Here you will find 12 point defects in crystals that contain germanium, each with its substitution energy and density of states near the Fermi level. None of these values are measured. They come from r2SCAN calculations run in the unnamed plane-wave code.

```
crystal	crystal structure	defect	substitution energy (eV)	DOS within 0.4 eV of the Fermi level (states/eV per atom)
Si5Ge3C2	Cm	As-doped, cell of 30 atoms	-0.003	0.11
Si3GeC2	Cmc2_1	Bi-doped, cell of 24 atoms	2.448	0.12
Cu3Ge	P6_3/mmc	Li-doped, cell of 24 atoms	-0.593	0.26
GeSn	P-3m1	Sb-doped, cell of 36 atoms	0.144	0.21
Fe2CoGe	F-43m	Si-doped, cell of 32 atoms	-0.846	0.61
Si2Ge2SnC	Cm	N-doped, cell of 36 atoms	-1.142	0.12
Si3GeSn2C4	P3m1	N-doped, cell of 40 atoms	0.374	0.11
Si3Ge3Sn2C2	R3m	In-doped, cell of 30 atoms	-0.475	0.12
BaIrGe	P4/nmm	As-doped, cell of 48 atoms	-0.428	0.52
Ni2Ge	P6_3/mmc	As-doped, cell of 36 atoms	0.310	0.56
Cu2GeS3	Imm2	O-doped, cell of 30 atoms	-0.805	0.12
Ti2SiGe	Pmmm	Ga-doped, cell of 32 atoms	0.067	0.57
```

Averaging the density of states near the Fermi level over the 5 crystals that contain carbon gives 0.12 states/eV per atom. The same average over the other crystals gives 0.41 states/eV per atom. In this table the substitution energy and the density of states near the Fermi level show no clear relation. Only neutral defects are included, and the energies assume atoms are exchanged with the pure elements.